### Calculated density and mean nearest-neighbour distance of crystals of space group Fm-3m

The table below lists the density and mean nearest-neighbour distance of 7 crystals of space group Fm-3m. All values were calculated with LDA in GPAW.

| crystal | density (g/cm³) | mean nearest-neighbour distance (Å) |
|---|---|---|
| Ba2TaAlO6 | 7.837 | 2.12 |
| Mg2FeH6 | 2.977 | 1.69 |
| Ba2ZnTeO6 | 7.262 | 2.12 |
| Ca2FeH6 | 2.934 | 1.77 |
| CsTlF3 | 6.498 | 2.41 |
| Ca2FeCoO6 | 4.889 | 1.99 |
| Sr2FeH6 | 4.105 | 1.81 |

The mean nearest-neighbour distance and the density tended to rise together: where the mean nearest-neighbour distance was larger, the density was usually higher as well. An exception to this tendency was CsTlF3: its mean nearest-neighbour distance was larger than that of Ba2TaAlO6 (2.41 Å against 2.12 Å), yet its density was lower (6.498 g/cm³ against 7.837 g/cm³). For the series Mg2FeH6 1.69 Å, Ca2FeH6 1.77 Å, Sr2FeH6 1.81 Å, which differed only in one element taken from successive periods of the same group, the mean nearest-neighbour distance increased each time.

Whether all of these crystals could be prepared was not shown by the calculations, and several existed only in theory.